We report defect formation energy, maximum shift of a host atom and outward shift of the neighbours of 9 tellurium vacancies, all computed with PET-MAD-S 1.6+D3(BJ) using UPET.

| crystal | crystal structure | defect | defect formation energy (eV) | max. shift of a host atom (Å) | mean outward shift of neighbours (Å) |
|---|---|---|---|---|---|
| Hg2TeSe | R3m | Te vacancy, cell of 27 atoms | 1.371 | 0.88 | −0.48 |
| Zn2TeSe | P3m1 | Te vacancy, cell of 35 atoms | 3.030 | 0.77 | −0.39 |
| InSb3Te3Se3 | P1 | Te vacancy (next to 2 In and 1 Sb), cell of 29 atoms | 1.465 | 1.48 | −0.28 |
| Zn2BeTeS2 | Imm2 | Te vacancy, cell of 29 atoms | 2.569 | 0.76 | −0.18 |
| Bi4Te3Se3 | R3m | Te vacancy (site 1 of 3), cell of 29 atoms | 1.856 | 0.25 | −0.17 |
| BiSb3Te6 | Cm | Te vacancy (site 4 of 6), cell of 29 atoms | 1.653 | 0.46 | −0.11 |
| Sb4Te3Se3 | C2/m | Te vacancy (6-fold site), cell of 29 atoms | 1.720 | 0.35 | −0.11 |
| BiSb3Te4Se2 | Pm | Te vacancy (next to 1 Bi and 5 Sb), cell of 29 atoms | 1.614 | 0.24 | −0.06 |
| BiSbTe3 | R3m | Te vacancy (next to 3 Sb), cell of 34 atoms | 1.627 | 0.15 | 0.13 |

The Te vacancy in BiSbTe3 has the largest outward shift of the neighbours (0.13 Å), the Te vacancy in Hg2TeSe the smallest (−0.48 Å). Maximum shift of a host atom and outward shift of the neighbours tend to move in opposite directions across the table. An exception is the Te vacancy in BiSb3Te6: its maximum shift of a host atom is larger than that of the Te vacancy in Bi4Te3Se3 (0.46 Å against 0.25 Å), yet its outward shift of the neighbours is larger (−0.11 Å against −0.17 Å). The 4 crystals that contain bismuth have a mean outward shift of the neighbours of −0.05 Å, against −0.29 Å for the rest. All defects are neutral. Their energies are for atom exchange with the pure elements.